# Distance to the site's neighbours, density of states near the Fermi level and change in volume per atom of point defects in crystals that contain copper

For 8 point defects in crystals that contain copper, we calculated distance to the site's neighbours, density of states near the Fermi level and change in volume per atom with PBE in GPAW. The results are in the table.

```
crystal,crystal structure,defect,mean distance to neighbours (Å),DOS within 0.4 eV of the Fermi level (states/eV per atom),change in volume (%)
CaLiCu4,Cmmm,"25% Zr, +0.5% biaxial strain in the (100) plane",3.1461,0.495,-1.15
CuAu3,P4/mmm,"Zn-doped, +1.5% biaxial strain in the (001) plane, cell of 32 atoms",2.8374,0.294,-0.64
Al4CuIr,I422,"Zn-doped, cell of 24 atoms",2.6441,0.406,0.77
Be2Cu,cubic Laves,12.5% Pd,2.5489,0.173,1.51
Al2CuRh,P4/mmm,12.5% Fe,2.5388,0.357,-0.83
BaGa4Cu3,P4/mmm,8.33% Co,2.4856,0.456,-1.06
BaCuP,P6_3/mmc,25% Zn,2.4291,0.335,1.49
CsCu4As3,P4/mmm,"Si-doped, cell of 32 atoms",2.4233,0.481,-0.71
```

In density of states near the Fermi level, Be2Cu with 12.5% Pd sits at the bottom with 0.173 states/eV per atom. CaLiCu4 with 25% Zr sits at the top with 0.495 states/eV per atom. Where the density of states near the Fermi level is higher, the change in volume per atom is usually smaller. Not all crystals follow this. Zn-doped Al4CuIr has a higher density of states near the Fermi level than Zn-doped CuAu3, 0.406 states/eV per atom against 0.294 states/eV per atom. Its change in volume per atom, 0.77 %, is still larger than the -0.64 % of Zn-doped CuAu3.